### Results for crystals of space group R-3: band gaps

The table below lists the band gaps of 7 crystals of space group R-3, as they were calculated with WC in FLEUR. All structures used here had first been relaxed with LDA. Unlike the other columns, the mean atomic mass was not calculated but taken from the chemical formula. Measured band gaps are usually larger than those calculated with WC.

```
crystal    mean atomic mass (u)  band gap (eV)
Li2HfMoO6                  38.4           2.20
Li2MoSnO6                  32.5           2.45
MgSnO3                     38.2           2.90
La2GaInO6                  55.8           3.62
La2AlGaO6                  47.1           4.24
La2ScAlO6                  44.6           4.39
MgSiO3                     20.1           6.35
```

Of all the crystals listed, MgSiO3 had the largest band gap and Li2HfMoO6 the smallest. The band gap and the mean atomic mass did not show any clear connection here.